### Calculated band gaps of crystals that contain gallium

Listed below are 8 crystals that contain gallium with their band gaps, as obtained from PBE calculations in CP2K 2026.2. Structures: relaxed with LDA prior to the calculations reported here. Mean atomic mass: obtained from the formula, not computed.

```
crystal       structure  mean atomic mass (u)  band gap (eV)
Ga2S3              Imm2                  47.1           1.43
Mn2CrGaN         P4/mmm                  49.1           0.00
GaIn4CuO8         F-43m                  51.5           0.00
Ga2AsP              R3m                  61.3           1.16
Ga4Sb2AsN           R3m                  76.4           0.00
GaCuTeSe     I2_12_12_1                  85.0           0.17
Al3Ga4InSb8         R3m                  90.5           0.29
Hf3Nb2Ga3      P6_3/mcm                 116.3           0.00
```

No clear relation between band gap and mean atomic mass is seen in this table.